**Calculated density of states near the Fermi level and defect formation energy of point defects in crystals that contain carbon**

Below are density of states near the Fermi level and defect formation energy for 16 point defects in crystals that contain carbon. These are calculated values, obtained with PBEsol in VASP 6.6.1.

| crystal | crystal structure | defect | DOS within 0.4 eV of the Fermi level (states/eV per atom) | defect formation energy (eV) |
|---|---|---|---|---|
| Ti3CN2 | P-3m1 | C interstitial, cell of 25 atoms | 0.360 | 5.82 |
| Hf2CN | R-3m | Hf vacancy, cell of 51 atoms | 0.191 | 5.60 |
| ZrHf3CN3 | Pmm2 | Zr vacancy, cell of 31 atoms | 0.221 | 4.45 |
| Zr5CN4 | R-3m | C interstitial, cell of 31 atoms | 0.304 | 4.35 |
| Nb2SnC | P6_3/mmc | C-on-Sn antisite, cell of 32 atoms | 0.468 | 2.96 |
| Si9C | R3m | Si vacancy (site 6 of 9), cell of 39 atoms | 0.169 | 2.76 |
| HfTiCN | P4/mmm | H interstitial, cell of 33 atoms | 0.297 | 1.33 |
| Si3GeSnC3 | P3m1 | Cu interstitial, cell of 33 atoms | 0.152 | 1.12 |
| Zr2Ta5C7 | C2/m | C vacancy (site 2 of 4), cell of 27 atoms | 0.303 | 0.54 |
| TaMo2Si2C5 | P3m1 | C vacancy (site 2 of 5), cell of 39 atoms | 0.477 | 0.35 |
| TiTaNb2C2 | P3m1 | Nb-on-Ta antisite, cell of 24 atoms | 0.604 | 0.15 |
| Si9SnC2 | Cm | H interstitial, cell of 37 atoms | 0.154 | 0.11 |
| Si7C | Amm2 | Si-on-C antisite, cell of 32 atoms | 0.110 | −0.09 |
| Al3InC3 | P-6m2 | Al interstitial, cell of 29 atoms | 0.146 | −1.01 |
| MoSiC2 | P-4m2 | Si-on-Mo antisite, cell of 32 atoms | 0.599 | −1.67 |
| Zr2Hf2CN3 | P-6m2 | N-on-C antisite, cell of 32 atoms | 0.278 | −2.36 |

No clear link between the defect formation energy and the density of states near the Fermi level is seen here. Averaged over the 3 crystals that contain tantalum, the density of states near the Fermi level is 0.461 states/eV per atom. Over the remaining crystals it is 0.265 states/eV per atom. Defect energies are given for neutral defects. Atoms are exchanged with the pure elements.